# Crystals of space group Pmmm: degree of spin polarisation near the Fermi level, mean nearest-neighbour distance and net spin moment per atom

So we have 18 crystals of space group Pmmm. For each, the table shows the degree of spin polarisation near the Fermi level, mean nearest-neighbour distance and net spin moment per atom, calculated with LDA. The code was VASP.

| crystal | degree of spin polarisation (%) | mean nearest-neighbour distance (Å) | net moment per atom (μB) |
|---|---|---|---|
| Fe2Ni2Pd3Rh | 36.38 | 2.57 | 1.11 |
| VMn2AuO4 | 33.53 | 2.00 | 1.30 |
| LiCdCo4Au2 | 74.27 | 2.51 | 0.75 |
| Mn2CoAuO4 | 28.49 | 1.98 | 1.13 |
| TiMn2AuO4 | 63.09 | 2.02 | 1.16 |
| CrFeNi4Pt2 | 1.77 | 2.53 | 0.75 |
| TiFeNi4Pt2 | 31.69 | 2.54 | 0.59 |
| Ni3Pd | 74.65 | 2.43 | 0.54 |
| CoNi4Pt2Ru | 27.19 | 2.52 | 0.28 |
| TaAlCoRu | 14.34 | 2.58 | 0.08 |
| FeNi4PdPt2 | 32.58 | 2.51 | 0.73 |
| FeNi2Pt | 40.51 | 2.46 | 1.02 |
| MnFeNi4Pt2 | 9.20 | 2.53 | 1.12 |
| Co2NiPt | 64.23 | 2.40 | 1.07 |
| Mn2FeCo | 16.23 | 2.37 | 1.46 |
| TaCoNiRu | 1.27 | 2.59 | 0.13 |
| MnFe2Ni2Pd3 | 1.35 | 2.52 | 1.17 |
| Mn2FeAuO4 | 42.12 | 1.98 | 1.29 |

Put the mean nearest-neighbour distance next to the net spin moment per atom. Mostly, when one goes up, the other goes down. The trend isn't perfect. Compare Fe2Ni2Pd3Rh with Ni3Pd. Mean nearest-neighbour distance: 2.57 Å and 2.43 Å. Net spin moment per atom: 1.11 μB and 0.54 μB. So Fe2Ni2Pd3Rh has the larger mean nearest-neighbour distance, but its net spin moment per atom is larger. CoNi4Pt2Ru and MnFeNi4Pt2 have nearly equal mean nearest-neighbour distances, 2.52 Å and 2.53 Å. Their net spin moments per atom differ clearly, 0.28 μB and 1.12 μB.